Calculated net spin moments per atom of crystals of space group R-3

The table below lists the net spin moments per atom of 6 crystals of space group R-3, calculated with PW91 in FLEUR MaX-R8.1. Structural relaxation had been done earlier, with PBE. The mean atomic mass is taken from the formula of each crystal, not from the calculations.

| crystal | net moment per atom (μB) | mean atomic mass (u) |
|---|---|---|
| TiFeO3 | 0.800 | 30 |
| Fe5CuSe6 | 0.839 | 68 |
| FeCo3S8 | 0.247 | 41 |
| Sr2ScRuO6 | 0.298 | 42 |
| Mn5CuSe6 | 1.743 | 68 |
| Ba2LaIrO6 | 0.200 | 70 |

The net spin moment per atom ranges from 0.200 μB for Ba2LaIrO6 to 1.743 μB for Mn5CuSe6. No clear connection between the net spin moment per atom and the mean atomic mass can be seen among these crystals. For the 3 crystals in the table that contain oxygen, the mean net spin moment per atom comes to 0.433 μB. The remaining crystals have a mean of 0.943 μB.